The 21 crystals of three elements in the table below were calculated with PBE in VASP 6.6.1, and for each we give the volume per atom and density of states near the Fermi level.

```
crystal          structure  volume per atom (Å³)  DOS within 0.2 eV of the Fermi level (states/eV per atom)
Mn2CoNi               Pmm2                10.570                                                      1.356
HgBiO2                P4mm                19.845                                                      1.036
CoCu3Ag               Imm2                13.012                                                      0.899
Lu3ZrTe4             Pm-3m                27.130                                                      0.841
SrPt2As2            P4/nmm                20.544                                                      0.628
NbPS                  Immm                16.317                                                      0.588
HfTaN2                Imm2                11.445                                                      0.574
InNiAg            P6_3/mmc                17.036                                                      0.533
In2NiSn             P4/mmm                21.379                                                      0.501
KBiO3     cubic perovskite                15.672                                                      0.435
NiAuSn2              P-6m2                20.381                                                      0.420
Ti2SiC                Pmmn                13.313                                                      0.400
CoPdSi2             P2_1/m                13.352                                                      0.323
Ni2RuSi6            I4/mmm                13.969                                                      0.305
CuAg2Sn                 Pm                17.916                                                      0.293
GaBBi2                P3m1                26.961                                                      0.235
MgSiAs2               P3m1                24.788                                                      0.223
Pt6Si2Ge               P-6                15.160                                                      0.207
SrAg4Bi2              R-3m                25.251                                                      0.169
Si3GeC4                 Cm                11.365                                                      0.158
Si3Ge4Pb              P3m1                24.395                                                      0.151
```

We find no clear relation between the volume per atom and the density of states near the Fermi level in this table. Lu3ZrTe4 and GaBBi2 have almost the same volume per atom (27.130 Å³ and 26.961 Å³) but a clearly different density of states near the Fermi level: 0.841 states/eV per atom against 0.235 states/eV per atom. PBE usually gives volumes slightly larger than measured, and so densities that are slightly too low.